Calculated band gaps for crystals of space group R3

Using SIESTA 5.4.2 and the vdW-DF-C09 method, we computed the band gaps for 16 crystals of space group R3, and the table gathers them in one place. Before these calculations, each structure was relaxed with another method, PBEsol. Unlike the other columns, the mean atomic mass requires no calculation of the crystal. The formula alone fixes it.

```
crystal    mean atomic mass (u)  band gap (eV)
Ru4GeSn3                    104           0.00
Ru4Si3Ge                     70           0.18
FeRuBi2O6                    67           0.00
MnBiO3                       62           0.30
AlCoBi2O6                    60           0.66
AlFeBi2O6                    60           0.75
ZnCdSn2O6                    51           1.20
FeRuSb2O6                    50           0.00
ZnGeSn2O6                    47           1.88
ZnCuSn2O6                    46           0.00
MgZnSn2O6                    42           1.96
Ti2FeRuO6                    35           0.59
Mg2GeSnO6                    34           3.11
Zr3Si3N8                     34           2.40
NaLiNb2O6                    31           3.05
MgTi2NiO6                    27           1.17
```

- The band gap and the mean atomic mass are broadly linked in an inverse way, in that crystals with a larger band gap mostly show a lower mean atomic mass.
- The tendency does not hold everywhere. Compared with ZnCuSn2O6, AlCoBi2O6 has a larger band gap (0.66 eV against 0.00 eV) but a higher mean atomic mass (60 u against 46 u).
- Of the crystals in the table, 5 contain ruthenium. Their mean band gap is 0.15 eV, against 1.50 eV for the others.